**Table of band gap, density and lattice parameter b for crystals of space group Ima2 that contain nitrogen**

For 12 crystals of space group Ima2 that contain nitrogen, the band gap, density and lattice parameter b were calculated with PBEsol. The program used was VASP. The table below shows the results. Unlike the other columns, the mean atomic mass is fixed by the formula and needs no calculation.

| crystal | band gap (eV) | density (g/cm³) | mean atomic mass (u) | b (Å) |
|---|---|---|---|---|
| RbYCdN2 | 0.299 | 4.36 | 63.0 | 8.6829 |
| MgZrN2 | 0.333 | 3.45 | 35.9 | 8.1589 |
| ZrZnN2 | 0.843 | 4.36 | 46.2 | 8.0669 |
| Ta3CN2 | 0.000 | 14.05 | 97.1 | 9.0026 |
| SnCN2 | 0.000 | 6.29 | 39.7 | 7.2743 |
| ZrSnN2 | 1.366 | 5.84 | 59.5 | 8.0193 |
| Ga2PN | 0.000 | 4.94 | 46.1 | 7.0656 |
| Al2PN | 0.000 | 2.75 | 24.7 | 7.0000 |
| Ga4AsP2N | 0.000 | 4.91 | 53.7 | 7.4359 |
| GaAlN2 | 2.752 | 4.74 | 31.2 | 6.2717 |
| HfSnN2 | 1.506 | 8.14 | 81.3 | 8.0126 |
| TiSnN2 | 0.977 | 5.45 | 48.6 | 7.8613 |

As a rule of thumb for this table, the higher the mean atomic mass, the larger the lattice parameter b. Not every pair of crystals follows it. The tendency does not hold for Ga4AsP2N and MgZrN2. For Ga4AsP2N, the mean atomic mass is 53.7 u and the lattice parameter b is 7.4359 Å. For MgZrN2, they are 35.9 u and 8.1589 Å. So Ga4AsP2N has the higher mean atomic mass but the smaller lattice parameter b. Among these crystals, the lattice parameter b ranges from 6.2717 Å for GaAlN2 to 9.0026 Å for Ta3CN2. Consider the series TiSnN2 7.8613 Å, ZrSnN2 8.0193 Å, HfSnN2 8.0126 Å. One element is replaced by the next one down the same group, but the lattice parameter b does not change in one direction only.